## Results for crystals of the Cu3Au type: density of states near the Fermi level and lattice parameter a

In the unnamed code, we ran HISS calculations on 9 crystals of the Cu3Au type. The table holds the resulting density of states near the Fermi level and lattice parameter a.

```
crystal  DOS within 0.2 eV of the Fermi level (states/eV per atom)  a (Å)
Ti3In                                                         0.71   4.15
Ti3Al                                                         0.62   4.03
Ti3Ga                                                         0.65   4.00
CdPt3                                                         0.73   3.99
AgPt3                                                         0.63   3.95
NbRh3                                                         0.32   3.83
TiIr3                                                         0.41   3.82
FeNi3                                                         0.14   3.55
CoNi3                                                         0.38   3.54
```

Of all crystals in the table, CdPt3 has the highest density of states near the Fermi level (0.73 states/eV per atom), and FeNi3 has the lowest density of states near the Fermi level (0.14 states/eV per atom). The density of states near the Fermi level and the lattice parameter a tend to move together in this table, although not every pair of crystals follows the pattern.

One exception is CdPt3, whose density of states near the Fermi level of 0.73 states/eV per atom is higher than the 0.62 states/eV per atom of Ti3Al, whilst its lattice parameter a, 3.99 Å, is smaller than 4.03 Å. Look at the series Ti3Al 0.62 states/eV per atom, Ti3Ga 0.65 states/eV per atom, Ti3In 0.71 states/eV per atom. One element goes down its group from left to right, and the density of states near the Fermi level increases every time.